Calculated electron affinity and minimum direct gap of films that contain boron

For 10 films that contain boron, the electron affinity and minimum direct gap given in the table were obtained from HSE06@PBE calculations performed with GPAW. The geometries were taken from earlier relaxations performed with PBE.

```
crystal          crystal structure                   film  electron affinity (eV)  minimum direct gap (eV)
B3SbP2(11-20)                 P3m1                  8.5 Å                     4.4                    1.091
InBSbP(11-20)                 P3m1                  5.9 Å                     4.4                    1.164
CaPbB4C4(100)                 I422                  5.4 Å                     3.7                    1.231
GaBAs2(11-20)                  R3m                  7.5 Å                     4.0                    1.587
AlGaB2N4(11-20)               P3m1                  4.3 Å                     3.1                    2.767
Al3B3PN5(11-20)                  –  9 Å, P at the surface                     3.3                    3.070
AlBN2(11-20)                   R3m                  8.6 Å                     2.2                    3.835
BN(11-20)                 wurtzite                  5.1 Å                     2.0                    5.430
LaBO3(010)                  P2_1/m                 10.3 Å                     1.3                    6.357
LiBO2(110)                   I-42d                  8.9 Å                     0.8                    7.359
```

The minimum direct gap ranges from 1.091 eV for B3SbP2(11-20) to 7.359 eV for LiBO2(110). In general, a larger electron affinity goes along with a smaller minimum direct gap in this set. This trend does not hold for every pair, however. Of GaBAs2(11-20) and CaPbB4C4(100), GaBAs2(11-20) has the larger electron affinity (4.0 eV against 3.7 eV), yet its minimum direct gap (1.587 eV) is larger than that of CaPbB4C4(100) (1.231 eV). For the 3 crystals that contain phosphorus, the mean minimum direct gap amounts to 1.775 eV, whereas the other crystals have a mean of 4.081 eV.